Using HSE06@PBE as implemented in GPAW, we computed the minimum direct gaps of 13 crystals that contain tin. The table below summarizes these values. The crystal structures used here had been relaxed beforehand with a different method, r2SCAN+D3(BJ). The mean atomic mass is included for reference and is obtained from the formula alone, not from the calculations.

```json
[
  {"crystal": "MgSnO2", "structure": "P4mm", "minimum direct gap (eV)": 2.9, "mean atomic mass (u)": 43.75},
  {"crystal": "MgCd2SnO4", "structure": "Amm2", "minimum direct gap (eV)": 1.2, "mean atomic mass (u)": 53.98},
  {"crystal": "MgSn5O6", "structure": "Pmm2", "minimum direct gap (eV)": 2.2, "mean atomic mass (u)": 59.49},
  {"crystal": "Sn2SeS3", "structure": "P2_1/m", "minimum direct gap (eV)": 1.7, "mean atomic mass (u)": 68.76},
  {"crystal": "PtSn2S6", "structure": "C2/m", "minimum direct gap (eV)": 2.3, "mean atomic mass (u)": 69.43},
  {"crystal": "Sn4Se5S3", "structure": "Cm", "minimum direct gap (eV)": 1.6, "mean atomic mass (u)": 80.49},
  {"crystal": "W2SnSe2S4", "structure": "Cm", "minimum direct gap (eV)": 0.9, "mean atomic mass (u)": 85.84},
  {"crystal": "SnBr4", "structure": "P-43m", "minimum direct gap (eV)": 3.1, "mean atomic mass (u)": 87.67},
  {"crystal": "SnBr4", "structure": "P2_1/c", "minimum direct gap (eV)": 3.7, "mean atomic mass (u)": 87.67},
  {"crystal": "SnSe2", "structure": "P6_3mc", "minimum direct gap (eV)": 1.3, "mean atomic mass (u)": 92.22},
  {"crystal": "SnSe2", "structure": "CdI2 type", "minimum direct gap (eV)": 1.8, "mean atomic mass (u)": 92.22},
  {"crystal": "HfSn4Se10", "structure": "P-3m1", "minimum direct gap (eV)": 1.6, "mean atomic mass (u)": 96.20},
  {"crystal": "SnI4", "structure": "P-43m", "minimum direct gap (eV)": 1.8, "mean atomic mass (u)": 125.26}
]
```

The values of the minimum direct gap span from 0.9 eV, found for W2SnSe2S4, to 3.7 eV, found for SnBr4 (P2_1/c). No clear connection between the mean atomic mass and the minimum direct gap emerges from these values. The 6 crystals that contain selenium have a mean minimum direct gap of 1.5 eV, while the others average 2.5 eV.